SIESTA calculations with PBE supplied the work function, density of states near the Fermi level and maximum atomic spin moment of the 13 films with (001) faces tabulated below.

```
crystal         crystal structure                     film  work function (eV)  DOS within 0.2 eV of the Fermi level (states/eV per atom)  max. spin moment of an atom (μB)
Ga3CoPt2(001)                   –   8 Å, Co at the surface                4.56                                                       0.71                              1.12
VO2(001)                 P4_2/mnm                    5.7 Å                4.78                                                       0.49                              1.12
CoCu2(001)                 I4/mmm                   11.0 Å                4.47                                                       0.89                              1.69
CoNi2CuRu(001)                  –  12 Å, Ru at the surface                4.60                                                       1.30                              1.70
Co(001)                       fcc                    8.8 Å                4.30                                                       1.19                              1.86
Co2Pd3(001)                     –  10 Å, Co at the surface                3.90                                                       1.26                              2.09
Fe2Co3(001)                I4/mmm                   21.2 Å                3.56                                                       0.67                              2.73
MnFe2Co2(001)                C2/m                    9.1 Å                3.81                                                       0.95                              2.87
FeCoNi(001)                  P2/m                   18.4 Å                4.64                                                       0.83                              2.90
Cr3Te4(001)                  C2/m                    6.1 Å                4.69                                                       0.77                              3.03
Fe(001)                       bcc                   15.6 Å                3.41                                                       1.03                              3.13
Fe2NiPt3(001)                P2/m                   19.8 Å                4.93                                                       1.01                              3.19
Fe2NiO3(001)               I4/mmm                   13.0 Å                3.93                                                       0.67                              3.70
```

Sorting the table by work function does not bring the maximum atomic spin moments into any clear order. Close in work function at 3.90 eV and 3.93 eV, Co2Pd3(001) and Fe2NiO3(001) stand well apart in maximum atomic spin moment, at 2.09 μB and 3.70 μB.